Crystals that contain magnesium compared by longitudinal speed of sound, minimum direct gap and formation energy

Using VASP 6.6.1, the longitudinal speed of sound, minimum direct gap and formation energy of 15 crystals that contain magnesium were calculated with PBE. The results are set out in the table below.

| crystal | longitudinal speed of sound (km/s) | minimum direct gap (eV) | formation energy (eV/atom) |
|---|---|---|---|
| MgCd2Se3 (P6_3mc) | 3.73 | 1.00 | -0.8292 |
| Mg2Cd2TeSe3 (Pmm2) | 3.73 | 1.02 | -0.8588 |
| MgZn2Te2Se (P3m1) | 3.79 | 0.55 | -0.6453 |
| MgCdPCl (Pmm2) | 3.92 | 1.64 | -0.7352 |
| Mg6TeSe5 (P3m1) | 4.37 | 1.57 | -1.1832 |
| Mg3ZnSe4 (P-43m) | 4.47 | 2.08 | -1.1080 |
| Mg5ZnSe6 (Cmmm) | 5.13 | 0.76 | -1.0937 |
| MgZnW2O8 (P2) | 5.39 | 3.12 | -2.1892 |
| MgPdO2 (Pmna) | 5.75 | 1.18 | -1.5105 |
| Mg6SiGe2 (Immm) | 6.40 | 0.41 | -0.2344 |
| MgCo2O4 (Pmmn) | 6.55 | 0.63 | -1.5003 |
| MgAlInO4 (R3m) | 7.21 | 2.68 | -2.4115 |
| Mg4HfSiO8 (C2/m) | 7.27 | 3.43 | -2.8321 |
| MgGa2O4 (Imma) | 7.50 | 2.43 | -2.1416 |
| MgSiO3 (R32) | 9.87 | 5.08 | -2.6151 |

By and large, the formation energy falls as the longitudinal speed of sound rises in this table, so that a higher longitudinal speed of sound usually means a lower formation energy. The tendency has exceptions. One is Mg6SiGe2, which has a higher longitudinal speed of sound than Mg6TeSe5 (6.40 km/s against 4.37 km/s) but a formation energy of -0.2344 eV/atom, higher than the -1.1832 eV/atom of Mg6TeSe5. The mean longitudinal speed of sound is 7.85 km/s for the 3 crystals that contain silicon and 5.13 km/s for the rest of the table.

Calculations of this kind do not show whether all of these crystals can actually be made, and some of them exist only on paper.